# Table of band gaps for crystals of space group R3c

The following band gaps of 17 crystals of space group R3c come from calculations I ran in SIESTA with LDA. I took the structures from an earlier relaxation at the PBEsol level. Unlike the other columns, the mean atomic mass is fixed by the formula.

```
crystal	mean atomic mass (u)	band gap (eV)
GaInO3	46.5	1.6
LiTaO3	47.2	3.6
AlGaO3	28.9	3.9
ZrZnO3	40.9	3.9
MnSnO3	44.3	0.0
BiFeO3	62.6	0.0
ScInC3N6	25.4	2.6
GaInC3N6	27.7	1.9
TiAlO3	24.6	0.0
ScGaO3	32.5	3.8
LiNbO3	29.6	3.4
AlInC3N6	23.8	2.3
AlInO3	38.0	2.4
NaNbO3	32.8	2.6
VInO3	42.8	0.0
InBiC3N6	40.4	2.5
AgNO3	34.0	1.5
```

In this set, knowing the mean atomic mass of a crystal tells little about its band gap. With mean atomic mass values of 46.5 u and 47.2 u, GaInO3 and LiTaO3 are almost equal in this respect, yet their band gap differs clearly: 1.6 eV against 3.6 eV.